The table lists the ionisation energy, band gap, surface energy and mean nearest-neighbour distance of 13 films that contain titanium, all calculated with r2SCAN in the unnamed code.

| crystal | crystal structure | film | ionisation energy (eV) | band gap (eV) | surface energy (J/m²) | mean nearest-neighbour distance (Å) |
|---|---|---|---|---|---|---|
| TiSiO4(100) | Cmmm | 15.7 Å | 7.82 | 1.3 | 0.906 | 1.788 |
| TiO2(101) | I4_1/amd | 14.0 Å | 7.74 | 2.8 | 0.671 | 1.873 |
| Ti2GeSnO8(001) | Immm | 9.8 Å | 7.44 | 1.8 | 0.893 | 1.886 |
| TiWO5(100) | Pmn2_1 | 9.5 Å | 6.85 | 1.5 | 0.848 | 1.777 |
| SrTiO3(100) | I4/mcm | 11.0 Å | 6.51 | 2.9 | 1.176 | 1.990 |
| HfTiO4(001) | P2/c | 5.1 Å | 6.33 | 3.3 | 1.252 | 1.915 |
| MgTiO3(0001) | R-3 | 9.2 Å | 6.04 | 4.1 | 1.209 | 1.886 |
| Sc2TiSiO7(010) | Cm | 4.3 Å | 5.52 | 3.7 | 1.521 | 1.769 |
| KLaTiO4(100) | P4/nmm | 7.6 Å | 4.76 | 3.4 | 0.907 | 2.094 |
| TiAlBi2O6(11-20) | R-3 | 11.1 Å | 4.75 | 1.6 | 0.341 | 1.920 |
| LiLaTiO4(100) | P4/nmm | 5.6 Å | 4.75 | 2.3 | 1.115 | 1.996 |
| TiNiGe(110) | half-Heusler | 9.9 Å | 4.29 | 0.1 | 2.399 | 2.375 |
| Sr2TiO4(100) | I4/mmm | 7.7 Å | 4.11 | 2.7 | 1.110 | 2.077 |

Looking at ionisation energy, the range runs from 4.11 eV for Sr2TiO4(100) up to 7.82 eV for TiSiO4(100). Crystals with a higher ionisation energy tend to have a smaller mean nearest-neighbour distance, though not in every case. Compare Ti2GeSnO8(001) and Sc2TiSiO7(010). The ionisation energy of Ti2GeSnO8(001) is higher (7.44 eV against 5.52 eV), but its mean nearest-neighbour distance is larger (1.886 Å against 1.769 Å).